Listed are 12 single layers that contain sulfur with their band gap, electron affinity and mean nearest-neighbour distance, all calculated with PBE+D3(BJ) as implemented in VASP 6.6.1.

```
crystal	band gap (eV)	electron affinity (eV)	mean nearest-neighbour distance (Å)
HfTiSe2S2	0.00	5.443	2.4963
TiSnS4	0.00	6.284	2.4724
ZrSnS4	0.29	6.232	2.5604
HfSnS4	0.33	6.202	2.5513
TiSn4S10	0.66	5.789	2.5341
ZrHf2Se2S4	0.80	5.117	2.5685
Bi2Se2S	0.98	4.989	2.8752
In2S3	1.09	5.769	2.5840
WS3	1.15	4.669	2.2093
Pt5Se8S2	1.30	4.328	2.4723
As2S3	2.17	3.446	2.2841
ZnPS3	2.28	3.733	2.1391
```

Where the band gap is larger, the electron affinity is mostly smaller. HfSnS4 and HfTiSe2S2 go against this tendency: HfSnS4 has the larger band gap (0.33 eV against 0.00 eV), yet its electron affinity is larger (6.202 eV against 5.443 eV).